Calculations with PET-MAD-S 1.6+D3(BJ) in UPET 0.3.1 give the surface energy and mean nearest-neighbour distance of the 16 films with (11-20) faces shown in the table.

```
crystal	crystal structure	film	surface energy (J/m²)	mean nearest-neighbour distance (Å)
HfSiC2(11-20)	P3m1	4.9 Å	2.1	1.936
AlBN2(11-20)	P3m1	4.3 Å	1.7	1.572
YAlO3(11-20)	R-3c	5.3 Å	1.7	1.913
ZnSiN2(11-20)	R3m	6.1 Å	1.5	1.739
SrBi2O6(11-20)	P-31m	11.2 Å	1.2	2.114
Ca2NCl(11-20)	P-3m1	7.2 Å	1.1	2.367
AlInP2(11-20)	R3m	8.0 Å	0.9	2.380
AlGaIn2P4(11-20)	P3m1	8.1 Å	0.8	2.393
InBSbP(11-20)	P3m1	5.9 Å	0.8	2.141
Al2SbAs(11-20)	R3m	18.7 Å	0.8	2.499
Al3GaSb4(11-20)	R3m	6.6 Å	0.8	2.640
GaInSbAs(11-20)	R3m	6.6 Å	0.7	2.527
ZnS(11-20)	P6_3mc	7.6 Å	0.7	2.264
ZnInAsSe(11-20)	R3m	12.5 Å	0.6	2.468
CdZnS2(11-20)	R3m	9.9 Å	0.6	2.342
ZnCd2Te3(11-20)	P3m1	9.1 Å	0.4	2.691
```

Mean nearest-neighbour distance and surface energy tend to move in opposite directions, a larger mean nearest-neighbour distance mostly going with a lower surface energy. Al2SbAs(11-20) departs from this: its mean nearest-neighbour distance is larger than that of CdZnS2(11-20) (2.499 Å against 2.342 Å), yet its surface energy is higher (0.8 J/m² against 0.6 J/m²). The surface energy ranges from 0.4 J/m² for ZnCd2Te3(11-20) to 2.1 J/m² for HfSiC2(11-20).